Here are 7 point defects in crystals that contain germanium with their maximum shift of a host atom and defect formation energy. The values come from PET-MAD-S 1.6 calculations run in UPET 0.3.1.

| crystal | crystal structure | defect | max. shift of a host atom (Å) | defect formation energy (eV) |
|---|---|---|---|---|
| Y10Si3Ge3 | P-62m | Y interstitial, cell of 33 atoms | 1.072 | 3.3 |
| Si13Ge | Cm | Ge-on-Si antisite (site 4 of 13), cell of 42 atoms | 0.039 | 0.0 |
| Si4Ge5Sn | I-4m2 | Si interstitial, cell of 31 atoms | 0.134 | 3.9 |
| Ge3C | P6_3mc | Cu interstitial, cell of 33 atoms | 0.455 | 2.0 |
| Ir4SiGe3 | R3 | Si-on-Ge antisite, cell of 32 atoms | 0.061 | -0.9 |
| WMoSi2Ge2 | Cm | Ge-on-Si antisite (next to 5 Ge, 2 Mo and 3 W), cell of 36 atoms | 0.029 | 0.6 |
| TaGe2 | P6_222 | Ta-on-Ge antisite, cell of 27 atoms | 0.131 | 1.6 |

Crystals with a higher defect formation energy mostly have a larger maximum shift of a host atom as well, though not in every case. The Ge-on-Si antisite in WMoSi2Ge2 and the Si-on-Ge antisite in Ir4SiGe3 go against it. The defect formation energy of the Ge-on-Si antisite in WMoSi2Ge2 is higher than that of the Si-on-Ge antisite in Ir4SiGe3 (0.6 eV and -0.9 eV), but the maximum shift of a host atom of the Ge-on-Si antisite in WMoSi2Ge2 is smaller: 0.029 Å compared with 0.061 Å. The defect formation energy ranges from -0.9 eV for the Si-on-Ge antisite in Ir4SiGe3 up to 3.9 eV for the Si interstitial in Si4Ge5Sn. Note on the defects: they are neutral, and the reference for added or removed atoms is the pure elements.